## Band gaps for a set of crystals of space group R3m that contain bromine

Calculations with VASP at the AM05 level furnish the band gaps of the 6 crystals of space group R3m that contain bromine collected in the following table. The crystal structures had previously been relaxed with r2SCAN. The mean atomic mass depends only on the formula and is therefore not a calculated quantity.

```json
[
  {"crystal": "CsLuBr2Cl2", "band gap (eV)": 4.20, "mean atomic mass (u)": 89.8},
  {"crystal": "Rb2IBrO6", "band gap (eV)": 3.41, "mean atomic mass (u)": 47.4},
  {"crystal": "Y2MgP2Br2", "band gap (eV)": 1.20, "mean atomic mass (u)": 60.6},
  {"crystal": "Y2CdP2Br2", "band gap (eV)": 0.39, "mean atomic mass (u)": 73.1},
  {"crystal": "Y2ZnP2Br2", "band gap (eV)": 0.15, "mean atomic mass (u)": 66.4},
  {"crystal": "Y2HgP2Br2", "band gap (eV)": 0.00, "mean atomic mass (u)": 85.7}
]
```

- The band gap is largest for CsLuBr2Cl2, with 4.20 eV, and smallest for Y2HgP2Br2, with 0.00 eV.
- The band gap does not appear to follow the mean atomic mass in any consistent way here.
- Replacing one element by the one below it in the same group does not change the band gap in a consistent direction, as the series Y2ZnP2Br2 0.15 eV, Y2CdP2Br2 0.39 eV, Y2HgP2Br2 0.00 eV shows.

Band gaps calculated with AM05 are usually smaller than measured ones.